### Computed band gap, Grüneisen parameter and density of crystals of two elements

For 12 crystals of two elements I calculated the band gap, Grüneisen parameter and density with r2SCAN, running the calculations in VASP. The results are in the table that follows.

| crystal | structure | band gap (eV) | Grüneisen parameter at 300 K | density (g/cm³) |
|---|---|---|---|---|
| MgTe | R3m | 3.1 | 0.6 | 3.7 |
| MgTe | zinc blende | 3.1 | 0.6 | 3.7 |
| TiO2 | I4_1/amd | 2.5 | 1.0 | 3.9 |
| GaP | zinc blende | 1.9 | 0.7 | 4.1 |
| SnS2 | Fd-3m | 1.5 | 0.8 | 4.3 |
| HgTe | P3_221 | 0.9 | 0.9 | 8.3 |
| GaSb | R-3m | 0.2 | 0.9 | 5.5 |
| WSi2 | P6_222 | 0.2 | 1.9 | 10.0 |
| SrSi2 | P4_332 | 0.0 | 1.3 | 3.4 |
| TaW | Fd-3m | 0.0 | 1.7 | 18.0 |
| YAl | CsCl type | 0.0 | 1.5 | 4.1 |
| PtSi2 | fluorite | 0.0 | 1.8 | 8.7 |

A larger Grüneisen parameter usually goes with a smaller band gap here. The tendency does not hold for WSi2 and SrSi2. The Grüneisen parameter of WSi2 is 1.9 and that of SrSi2 is 1.3, but the band gap of WSi2, 0.2 eV, is larger than the 0.0 eV of SrSi2.

Another case I want to point out involves TiO2 and SnS2. I obtain a Grüneisen parameter of 1.0 for TiO2 and 0.8 for SnS2, so TiO2 has the larger Grüneisen parameter. The band gap of TiO2, however, is larger, with 2.5 eV for TiO2 against 1.5 eV for SnS2. Averaged over the 3 crystals that contain silicon, the Grüneisen parameter is 1.7, compared with 1.0 for the remaining crystals.